### Calculated band gap, density and formation energy for crystals that contain selenium

Below you'll find the band gap, density and formation energy of 18 crystals that contain selenium. Everything was calculated in Quantum ESPRESSO at the PBE level. The mean atomic mass follows directly from the chemical formula, so no calculation was needed for it.

| crystal | band gap (eV) | mean atomic mass (u) | density (g/cm³) | formation energy (eV/atom) |
|---|---|---|---|---|
| Pb5Te3Se2 (R3m) | 0.5 | 158 | 6.02 | -0.318 |
| Pt3Te2Se4 (C2/m) | 0.0 | 128 | 9.08 | -0.356 |
| HgSbSe2 (P3m1) | 0.0 | 120 | 5.67 | -0.014 |
| AuSbSe2 (P3m1) | 0.0 | 119 | 6.52 | 0.023 |
| Hf2SeN (Pmm2) | 0.0 | 112 | 11.67 | -1.076 |
| ZnHgSe2 (P3m1) | 0.0 | 106 | 6.52 | -0.418 |
| Au2Ge2Se5 (P-3m1) | 0.0 | 104 | 8.00 | -0.048 |
| VPbSe3 (P6_3/mmc) | 0.0 | 99 | 7.02 | -0.422 |
| Zn2Cd2Te2SeS (Pmm2) | 0.4 | 90 | 5.24 | -0.528 |
| GaIn2Se3 (Immm) | 0.0 | 89 | 6.02 | -0.410 |
| Zr2FeRuSe2 (R3m) | 0.0 | 83 | 7.72 | -0.580 |
| LaCuSeO (P4/nmm) | 1.5 | 74 | 6.72 | -2.004 |
| RbNaNbSe2 (P3m1) | 0.0 | 72 | 4.23 | -0.617 |
| MgZnSe2 (R-3m) | 0.3 | 62 | 5.11 | -0.796 |
| Zn2SeS (Ima2) | 1.4 | 60 | 4.60 | -0.749 |
| NaLiMn2Se4 (Pm) | 0.0 | 57 | 3.96 | -0.567 |
| Na2SeO4 (Fddd) | 3.5 | 27 | 3.06 | -1.335 |
| Li8Se3O (Pm-3m) | 2.4 | 26 | 2.78 | -1.302 |

In most cases, a crystal with a higher formation energy also has a higher mean atomic mass. One exception is GaIn2Se3 against Hf2SeN: GaIn2Se3 has the higher formation energy (-0.410 eV/atom versus -1.076 eV/atom), but its mean atomic mass is lower, 89 u versus 112 u. The 3 crystals that contain oxygen have a mean formation energy of -1.547 eV/atom, the rest -0.458 eV/atom. The highest formation energy in the table belongs to AuSbSe2, at 0.023 eV/atom, and the lowest to LaCuSeO, at -2.004 eV/atom.